### Table of band gap on the k-point mesh, net spin moment per atom and volume per atom for crystals that contain chromium

For 10 crystals that contain chromium, I calculated the band gap on the k-point mesh, net spin moment per atom and volume per atom with PBE+U in VASP 6.6.1. The results are in the table below. Zero stands for any gap under 0.1 eV. Unlike the other columns, the mean atomic mass is taken from the formula rather than from the calculations.

```
crystal      structure  gap on the k-point mesh (eV)  net moment per atom (μB)  volume per atom (Å³)  mean atomic mass (u)
Cr11AgO17          R3m                           0.0                     1.138                 12.72                    33
MnCr3Ag2O8         R3m                           0.0                     0.928                 12.05                    40
Na4CrCuF8       P4/mmm                           0.0                     0.321                 14.26                    26
Mg4ScCrO7     P6_3/mmc                           0.0                     0.231                 11.97                    24
Ba2CrSi2O8        Pba2                           1.4                     0.154                 14.94                    39
CrCd2P2O9           Cc                           1.1                     0.143                 15.02                    34
Cr8Cd3NiO16         Cm                           2.7                     0.071                 11.73                    38
KSc2CrF10         Pmma                           3.6                     0.000                 14.06                    26
Ca2CrPO6        Cmc2_1                           1.6                     0.000                 13.70                    26
Na3Cr2FeO6        C2/m                           2.4                     0.000                 10.81                    27
```

There is a general tendency for the band gap on the k-point mesh to be smaller where the net spin moment per atom is larger. For Cr8Cd3NiO16 and Ca2CrPO6 the tendency is reversed. The net spin moment per atom is 0.071 μB for Cr8Cd3NiO16 and 0.000 μB for Ca2CrPO6, while the band gap on the k-point mesh is 2.7 eV and 1.6 eV, so that the band gap on the k-point mesh of Cr8Cd3NiO16 is larger despite its larger net spin moment per atom. The calculations do not establish that all of these crystals can be made. Some of them have so far been described only on paper.